Crystals that contain aluminium: density and mean nearest-neighbour distance

Below are 8 crystals that contain aluminium with their density and mean nearest-neighbour distance. The values come from GFN1-xTB calculations in tblite.

\begin{tabular}{lrrr}
\hline
crystal & structure & density (g/cm³) & mean nearest-neighbour distance (Å) \\
\hline
Al2GaInP4 & Cm & 3.31 & 2.41 \\
Al5In3As2P6 & C2 & 3.67 & 2.42 \\
Al2AsP & Cc & 3.09 & 2.38 \\
Al2Ga2SbAs3 & Pmm2 & 4.71 & 2.45 \\
Al2GaInP4 & P1 & 3.31 & 2.41 \\
Al8SbAs2P5 & R3m & 3.05 & 2.39 \\
Al4As3P & P6\_3mc & 3.51 & 2.39 \\
AlB3PN3 & Imm2 & 2.47 & 1.56 \\
\hline
\end{tabular}

Crystals with a higher density mostly have a larger mean nearest-neighbour distance as well. Compare Al4As3P with Al2GaInP4 (Cm): the density is 3.51 g/cm³ and 3.31 g/cm³ respectively, so Al4As3P has the higher density, yet its mean nearest-neighbour distance is smaller (2.39 Å against 2.41 Å). The extremes of mean nearest-neighbour distance are Al2Ga2SbAs3 with 2.45 Å and AlB3PN3 with 1.56 Å.